# Data set on sulfur interstitials: gap between filled and empty levels and maximum shift of a host atom

This section reports the gap between filled and empty levels and maximum shift of a host atom of 8 sulfur interstitials. The values were calculated with Quantum ESPRESSO 7.5, using PBEsol.

| crystal | crystal structure | defect | gap between filled and empty levels (eV) | max. shift of a host atom (Å) |
|---|---|---|---|---|
| Pb5SeS4 | R-3m | S interstitial, cell of 31 atoms | 0.345 | 1.0 |
| Cd2SeS | R3m | S interstitial, cell of 29 atoms | 0.645 | 1.2 |
| InGaZnO4 | R3m | S interstitial, cell of 29 atoms | 0.705 | 1.3 |
| Sc2SO2 | P6_3/mmc | S interstitial, cell of 31 atoms | 0.786 | 1.0 |
| MgIn2S4 | spinel | S interstitial, cell of 29 atoms | 0.866 | 0.9 |
| Zn4Te2SeS | P-42m | S interstitial, cell of 33 atoms | 1.222 | 1.1 |
| CaSO4 | P6_222 | S interstitial, cell of 37 atoms | 1.261 | 4.3 |
| Al2S3 | R-3c | S interstitial, cell of 31 atoms | 1.530 | 0.8 |

For the crystals listed here, the maximum shift of a host atom and the gap between filled and empty levels appear to be unrelated. A mean maximum shift of a host atom of 2.2 Å is obtained for the 3 crystals that contain oxygen, compared with 1.0 Å for the others.